## Elastic constant C13, elastic constant C44 and shear modulus for a set of crystals that contain hydrogen

The table lists the elastic constant C13, elastic constant C44 and shear modulus of 18 crystals that contain hydrogen, calculated with PBEsol in Quantum ESPRESSO.

| crystal | C13 (GPa) | C44 (GPa) | shear modulus (GPa) |
|---|---|---|---|
| NaHF2 (I4/mcm) | 11.02 | 11 | 20.51 |
| LaH2F (P6/mmm) | 10.43 | 4 | 22.65 |
| BeH2 (rutile) | 39.91 | 69 | 68.11 |
| NaHF2 (R-3m) | 27.20 | 6 | 10.74 |
| HgH2 (rutile) | 9.86 | 7 | 6.38 |
| MgH2 (rutile) | 31.22 | 36 | 32.61 |
| ZrTi3H8 (I4/mmm) | 122.37 | 23 | 26.47 |
| CaAlSiH (P3m1) | 27.93 | 42 | 41.18 |
| Pb2HN (R-3m) | 39.83 | 28 | 28.07 |
| BaAlSiH (P3m1) | 27.60 | 45 | 41.31 |
| K2MgH4 (I4/mmm) | 11.80 | 15 | 18.94 |
| CsRbH2 (R-3m) | 7.06 | 10 | 8.27 |
| SrGaGeH (P3m1) | 22.68 | 43 | 42.78 |
| BaAlGeH (P3m1) | 25.92 | 44 | 40.01 |
| CaGaGeH (P3m1) | 22.66 | 40 | 43.34 |
| CsKHCl (P4mm) | 6.94 | 3 | 6.26 |
| Na2GaH4ClO4 (P4/nmm) | 25.94 | 23 | 16.21 |
| RbAlH4 (I-4m2) | 5.49 | 1 | 2.15 |

Where the elastic constant C44 is higher, the shear modulus tends to be higher too. The trend fails for CsRbH2 against LaH2F. With the higher elastic constant C44 (10 GPa against 4 GPa), CsRbH2 has the lower shear modulus (8.27 GPa against 22.65 GPa).

The elastic constant C44 is highest for BeH2, at 69 GPa, and lowest for RbAlH4, at 1 GPa. For the 3 crystals that contain fluorine, the elastic constant C44 averages 7 GPa. For the others it averages 29 GPa.